The density and mean nearest-neighbour distance given here for 9 crystals of the Cu3Au type that contain lead are results of r2SCAN calculations run in GPAW 26.7.0. The mean atomic mass is given by the composition and needs no calculation.

```
crystal  mean atomic mass (u)  density (g/cm³)  mean nearest-neighbour distance (Å)
CdPb3                     184             10.5                                 3.45
Mn3Pb                      93              8.5                                 2.95
LaPb3                     190             10.5                                 3.49
SrPb3                     177              9.4                                 3.54
CaPb3                     165              9.3                                 3.47
NaPb3                     161              9.2                                 3.46
BaPb3                     190              9.5                                 3.61
YPb3                      178             10.3                                 3.43
Cd3Pb                     136              9.3                                 3.25
```

A higher mean atomic mass mostly goes with a larger mean nearest-neighbour distance in this table. The tendency does not hold for CdPb3 and SrPb3. Although CdPb3 has a higher mean atomic mass, 184 u against 177 u, its mean nearest-neighbour distance of 3.45 Å is smaller than the 3.54 Å of SrPb3. The mean nearest-neighbour distance ranges from 2.95 Å for Mn3Pb to 3.61 Å for BaPb3. Along the series CaPb3 3.47 Å, SrPb3 3.54 Å, BaPb3 3.61 Å, each step down the group raises the mean nearest-neighbour distance.